The table lists density of states near the Fermi level and mean nearest-neighbour distance for 13 crystals of three elements, calculated with LDA in VASP 6.6.1. Atomic masses were taken from the formulas. They are not calculation output.

| crystal | DOS within 0.2 eV of the Fermi level (states/eV per atom) | mean nearest-neighbour distance (Å) | mean atomic mass (u) |
|---|---|---|---|
| Ti2CS (P6_3/mmc) | 0.24 | 2.210 | 35.0 |
| Fe3Co3Si2 (R3m) | 0.80 | 2.366 | 50.1 |
| MgZnCu (Imma) | 0.23 | 2.597 | 51.1 |
| LaSc3C (Pm-3m) | 1.27 | 2.504 | 57.2 |
| BaPbH4 (P-6m2) | 0.05 | 2.447 | 58.1 |
| TaNb2N3 (Immm) | 0.43 | 2.163 | 68.1 |
| Li2CuBi (Heusler) | 0.32 | 2.731 | 71.6 |
| Sc4ZnPt (C2/m) | 1.47 | 2.778 | 73.4 |
| NiCuRu (Imm2) | 1.44 | 2.494 | 74.4 |
| TaPtS4 (P2/m) | 0.54 | 2.406 | 84.0 |
| Cu3Ag3Sn2 (Pm) | 0.26 | 2.707 | 94.0 |
| YMgPt (P-62m) | 0.75 | 2.795 | 102.8 |
| Si2Pb3C (I-4m2) | 0.23 | 2.497 | 115.0 |

Density of states near the Fermi level is highest for Sc4ZnPt, at 1.47 states/eV per atom, and lowest for BaPbH4, at 0.05 states/eV per atom. Within these crystals, density of states near the Fermi level says little about mean nearest-neighbour distance.